# Calculated volume per atom and formation energy of crystals with the Heusler structure that contain ruthenium

Here we list 8 crystals with the Heusler structure that contain ruthenium together with their volume per atom and formation energy. The values are results of r2SCAN+SOC calculations that we run in the unnamed plane-wave code. We take the mean atomic mass from the formula, not from the calculations.

```
crystal  volume per atom (Å³)  formation energy (eV/atom)  mean atomic mass (u)
AgRu2W                 14.883                      0.3614                123.46
PtRu2W                 14.700                      0.2022                145.26
InRu2W                 15.499                      0.0967                125.20
ScCd2Ru                18.186                     -0.0259                 92.71
ScZn2Ru                15.113                     -0.2790                 69.20
ScRuGe2                15.799                     -0.3867                 72.82
ScGa2Ru                15.277                     -0.5677                 71.37
TiRu2Si                13.233                     -0.9707                 69.52
```

For formation energy, the values run between -0.9707 eV/atom for TiRu2Si and 0.3614 eV/atom for AgRu2W. As a rule, where the formation energy is higher, the mean atomic mass is higher too. One departure is seen for ScZn2Ru, whose formation energy of -0.2790 eV/atom is higher than the -0.5677 eV/atom of ScGa2Ru, while its mean atomic mass of 69.20 u is lower than the 71.37 u of ScGa2Ru. For the 3 crystals that contain tungsten, the mean formation energy is 0.2201 eV/atom. For all others it is -0.4460 eV/atom.